# Crystals that contain titanium: density of states near the Fermi level and volume per atom

The table below covers 10 crystals that contain titanium and gives the density of states near the Fermi level and volume per atom of each. SCAN calculations in VASP supply every value. Some of these crystals exist only on paper, and the calculations do not show whether all of them can be made.

```
crystal               DOS within 0.2 eV of the Fermi level (states/eV per atom)  volume per atom (Å³)
Ti2Pt (antifluorite)                                                       0.86                18.569
TiAl (P-3m1)                                                               0.71                16.611
TiAl4 (I4/mmm)                                                             0.47                16.131
TiGa3 (Cu3Au type)                                                         0.50                15.275
Sr2TiNbO6 (P4/mmm)                                                         0.20                12.553
TiC (P6_3/mmc)                                                             0.10                12.029
LaTiAl2O6 (P-3m1)                                                          0.32                11.516
Hf2TiNb2C5 (I4mm)                                                          0.26                11.419
Ti3VCN3 (Amm2)                                                             0.41                 9.397
TiC2 (P6/mmm)                                                              0.26                 7.923
```

The table's largest volume per atom belongs to Ti2Pt (18.569 Å³), its smallest to TiC2 (7.923 Å³). Crystals with a higher density of states near the Fermi level mostly have a larger volume per atom as well. Compare Ti3VCN3 with Sr2TiNbO6: Ti3VCN3 has a higher density of states near the Fermi level (0.41 states/eV per atom against 0.20 states/eV per atom), and still its volume per atom is smaller (9.397 Å³ against 12.553 Å³). Averaged over the 4 crystals that contain carbon, the volume per atom comes to 10.192 Å³. The other crystals give a mean of 15.109 Å³.